This table contains calculated values of density and volume per atom for 11 crystals that contain boron. All calculations were done in the unnamed code using PBE.

| crystal | structure | density (g/cm³) | volume per atom (Å³) |
|---|---|---|---|
| CsB | CsCl type | 3.7 | 32.10 |
| Hf3B | P4/mmm | 10.7 | 21.22 |
| Al3BP4 | Pmm2 | 2.4 | 18.37 |
| TaAl5B | P6/mmm | 4.6 | 16.97 |
| GaB3As4 | P3m1 | 5.2 | 16.04 |
| AgB | Fd-3m | 7.5 | 13.21 |
| AlWB | Cmcm | 10.5 | 11.72 |
| B3N2 | P3m1 | 1.8 | 11.02 |
| B2P | C2/m | 2.7 | 10.60 |
| ZrB2 | I4_1md | 5.9 | 10.58 |
| WB3 | Cu3Au type | 10.3 | 8.68 |

- Of all crystals in the table, CsB has the largest volume per atom, at 32.10 Å³. WB3 has the smallest, at 8.68 Å³.
- The values show no clear connection between volume per atom and density.
- To obtain the density in g/cm³, the mean atomic mass in u is divided by the volume per atom in Å³ and the result is multiplied by 1.6605.